Consider 12 crystals that contain antimony. For each of them, volume per atom and Poisson's ratio were calculated with PET-OMat-S, using UPET, and the results are collected in the table.

| crystal | structure | volume per atom (Å³) | Poisson's ratio |
|---|---|---|---|
| ErY3Ni4Sb4 | P-43m | 21.268 | 0.2327 |
| AlIn2SbAs2 | Imm2 | 29.685 | 0.2717 |
| SrZrZn4Sb4 | P2/m | 25.525 | 0.3779 |
| HfTiCuSb3 | Pmm2 | 20.863 | 0.2910 |
| Al2GaInSb2As2 | Pm | 28.275 | 0.2585 |
| AlIn2Sb3 | Imm2 | 34.249 | 0.2822 |
| Al2SbAs | Pmc2_1 | 26.711 | 0.2668 |
| In3SbAsP | Cm | 30.798 | 0.2764 |
| AlGa2Sb2As | P3m1 | 27.762 | 0.2419 |
| Al4InSb5 | R3m | 31.409 | 0.2661 |
| Ga3In2Sb4As | Cm | 31.115 | 0.2610 |
| Li6Sb2SeS5 | P1 | 21.217 | 0.1489 |

No clear connection between volume per atom and Poisson's ratio can be read from these values. Of all entries, SrZrZn4Sb4 shows the highest Poisson's ratio (0.3779), while Li6Sb2SeS5 shows the lowest (0.1489).